The table below lists the density, mean nearest-neighbour distance and band gap of 10 crystals that contain selenium, calculated with r2SCAN+D3(BJ) in VASP. It should be added that the mean atomic mass follows from the formula alone and is not an outcome of the calculations.

```
crystal,density (g/cm³),mean atomic mass (u),mean nearest-neighbour distance (Å),band gap (eV)
W2Se3S (Pm),8.8,106.1,2.468,1.1
GaSe (zinc blende),4.4,74.3,2.628,0.0
GaSeBr7 (Pc),3.9,78.7,2.339,2.4
HfTaSe4 (P-3m1),7.9,112.6,2.626,0.0
WSeS (Pm),8.5,98.3,2.446,1.0
Re4Te5Se3 (Pm),9.6,135.0,2.602,0.0
WMo3Se2S6 (Imm2),6.1,68.5,2.420,0.8
TiMoTeSe2S (Pm),5.9,76.9,2.525,0.0
Ga2Ag2TeSe3 (P3m1),5.6,90.0,2.505,0.0
MoTeSe (Pm),7.2,100.8,2.625,0.0
```

The data suggest an inverse tendency: where the mean nearest-neighbour distance is larger, the band gap is usually smaller. One departure from the trend concerns W2Se3S and WMo3Se2S6. With 2.468 Å against 2.420 Å, W2Se3S has the larger mean nearest-neighbour distance, but its band gap (1.1 eV) is larger than that of WMo3Se2S6 (0.8 eV). GaSe shows the largest mean nearest-neighbour distance in the set, 2.628 Å, while the smallest mean nearest-neighbour distance, 2.339 Å, is found for GaSeBr7.